Elastic constant C33 and Young's modulus of crystals that contain silicon

This table contains calculated values of elastic constant C33 and Young's modulus for 9 crystals that contain silicon. All calculations were done in UPET using PET-MAD-S 1.6.

| crystal | C33 (GPa) | Young's modulus (GPa) |
|---|---|---|
| SiC (R3m) | 504.6 | 404 |
| NbW2Si5Ge (I4mm) | 438.6 | 367 |
| SiSnC2 (P3m1) | 422.3 | 291 |
| Ti2MoSi2C5 (R3m) | 410.8 | 241 |
| Si3Ge2SnC2 (P3m1) | 252.0 | 150 |
| LaYPt4Si4 (P4mm) | 200.3 | 112 |
| SiGe (I-4m2) | 122.4 | 118 |
| Si4SnPbC4 (P3m1) | 98.7 | 87 |
| Si3SnSe8 (P-4) | 40.4 | 33 |

- With 404 GPa, SiC has the highest Young's modulus in the table, while Si3SnSe8 has the lowest, 33 GPa.
- The elastic constant C33 and the Young's modulus tend to increase together: crystals with a higher elastic constant C33 mostly have a higher Young's modulus.
- The trend is broken by LaYPt4Si4 and SiGe. With 200.3 GPa, LaYPt4Si4 has a higher elastic constant C33 than SiGe with 122.4 GPa, but the Young's modulus of LaYPt4Si4 (112 GPa) is lower than that of SiGe (118 GPa).